This table holds Poisson's ratio, transverse speed of sound, shear modulus and bulk modulus of 18 crystals that contain ruthenium. Each value is a PBE result from VASP.

```
crystal,structure,Poisson's ratio,transverse speed of sound (km/s),shear modulus (GPa),bulk modulus (GPa)
Ca2RuH6,Fm-3m,0.2104,3.527,41,57.3
Ru2Sb2TeS,P2_1,0.2363,3.051,75,117.2
ScZrRu6C2,P4/mmm,0.2431,4.069,155,249.9
RuTeSe,Pmn2_1,0.2441,2.983,72,116.7
Al4CoRu3,Im-3m,0.2721,3.772,106,196.5
AlRu,CsCl type,0.2771,3.696,107,204.8
TaCoRhRu,Pmmm,0.2784,3.203,136,261.4
NbAlRu2,Heusler,0.2810,3.625,119,232.0
TaCo2Ru,P4/mmm,0.2862,3.157,128,255.8
ZrPtRuSi2,I-4m2,0.2930,3.153,93,193.1
TaNi2Ru,P4/mmm,0.2968,2.980,111,237.1
Sc4AlRu3,Im-3m,0.3050,3.036,57,126.7
HfPtRuSi2,I-4m2,0.3102,2.769,86,199.0
LiIn2Ru,Heusler,0.3115,2.263,41,96.0
Sc3Cu2Ru,P-3m1,0.3160,2.730,44,104.6
Hf2TiRuN4,Pmmm,0.3331,3.079,102,271.6
TiTaRu2,Heusler,0.3575,2.515,74,234.7
PtRuSiGe,P2_1,0.3692,2.178,54,189.4
```

Poisson's ratio and transverse speed of sound tend to move in opposite directions. A higher Poisson's ratio usually comes with a lower transverse speed of sound. Against the trend, NbAlRu2 has a higher Poisson's ratio than Ru2Sb2TeS, 0.2810 against 0.2363, and a transverse speed of sound that is higher, 3.625 km/s against 3.051 km/s. The same break shows for TaCo2Ru against RuTeSe. With the higher Poisson's ratio, 0.2862 against 0.2441, TaCo2Ru still has a transverse speed of sound that is higher, 3.157 km/s against 2.983 km/s.